Results for films with (010) faces: ionisation energy and band gap

In this table you will find 17 films with (010) faces. I computed their ionisation energy and band gap with PBE, running VASP.

```
crystal,crystal structure,film,ionisation energy (eV),band gap (eV)
Y2ScNbO7(010),Cm,4.8 Å,4.98,3.189
TiZnO3(010),Pna2_1,5.1 Å,6.49,2.937
Cd2HgTe2Se(010),Imm2,6.9 Å,5.22,1.047
Al2InP2N(010),–,"12 Å, N at the surface",4.81,0.538
AlBN2(010),Cm,4.0 Å,4.80,1.131
Al4As3P(010),Cm,10.0 Å,5.40,0.858
LaBO3(010),P2_1/m,5.1 Å,6.50,3.568
Ag2Te(010),P2_1/c,9.1 Å,4.72,0.591
Ga2In3As2P3(010),Cm,6.2 Å,5.11,0.560
AlGaInAs3(010),Imm2,8.3 Å,5.01,1.075
Ga2Se3(010),Cc,6.0 Å,5.59,1.432
ZrHfO4(010),Cmmm,13.8 Å,7.32,3.449
Zn6Se5S(010),Cm,12.1 Å,5.75,1.736
Al3As2P(010),Imm2,18.0 Å,5.41,1.007
BiSb(010),P2_1/m,6.7 Å,4.50,0.224
MgZnO2(010),C2/m,7.6 Å,4.82,0.770
TaVO5(010),P2_1/m,3.7 Å,6.94,1.923
```

If we sort the table by band gap, BiSb(010) comes at one end with 0.224 eV and LaBO3(010) at the other with 3.568 eV. As a rough rule, the higher the ionisation energy, the larger the band gap, with some exceptions. Compare Ga2In3As2P3(010) and AlBN2(010). The ionisation energy is 5.11 eV for Ga2In3As2P3(010) and 4.80 eV for AlBN2(010), the band gap 0.560 eV and 1.131 eV. Here the crystal with the higher ionisation energy has the smaller band gap, contrary to the trend. Y2ScNbO7(010) and AlGaInAs3(010) have nearly the same ionisation energy (4.98 eV and 5.01 eV), but their band gap differs clearly: 3.189 eV against 1.075 eV.